### Table of ionisation energy, electron affinity and band gap, films with (11-20) faces

For 14 films with (11-20) faces, the ionisation energy, electron affinity and band gap were calculated with RPBE using GPAW. The results are collected in the following table. The structures used here are those obtained from a relaxation with PBE.

| crystal | crystal structure | film | ionisation energy (eV) | electron affinity (eV) | band gap (eV) |
|---|---|---|---|---|---|
| InCuTe2(11-20) | P3m1 | 8.8 Å | 4.449 | 4.1 | 0.30 |
| InCuSeS(11-20) | R3m | 8.0 Å | 4.436 | 4.1 | 0.36 |
| TiSiC2(11-20) | P3m1 | 4.9 Å | 4.072 | 3.7 | 0.42 |
| Ga2AsN(11-20) | P3m1 | 5.4 Å | 4.974 | 4.4 | 0.58 |
| Ge(11-20) | P6_3/mmc | 16.2 Å, H-capped | 4.100 | 3.5 | 0.63 |
| GaAlSb2(11-20) | P3m1 | 11.0 Å | 4.777 | 3.8 | 0.99 |
| SiGeSn2(11-20) | R3m | 8.7 Å, H-capped | 4.419 | 3.4 | 1.00 |
| HgCdSe2(11-20) | P3m1 | 8.8 Å | 5.590 | 4.4 | 1.16 |
| MgCd2Te3(11-20) | P3m1 | 9.3 Å | 5.421 | 3.6 | 1.81 |
| Cd2AsCl(11-20) | P3m1 | 4.5 Å | 5.298 | 3.4 | 1.89 |
| GaAlN2(11-20) | P3m1 | 7.9 Å | 5.540 | 3.4 | 2.11 |
| LaLu2YO6(11-20) | – | 8 Å, Y at the surface | 4.191 | 1.7 | 2.45 |
| ZnBeSe2(11-20) | P3m1 | 3.9 Å | 6.060 | 2.4 | 3.69 |
| Li2ClF(11-20) | P3m1 | 10.7 Å | 7.239 | 1.6 | 5.65 |

The electron affinity and the band gap tend to move in opposite directions: where the electron affinity is larger, the band gap is mostly smaller. The tendency does not hold for HgCdSe2(11-20) and TiSiC2(11-20). Although the electron affinity of HgCdSe2(11-20) is larger (4.4 eV, compared with 3.7 eV), its band gap of 1.16 eV is larger than the 0.42 eV of TiSiC2(11-20).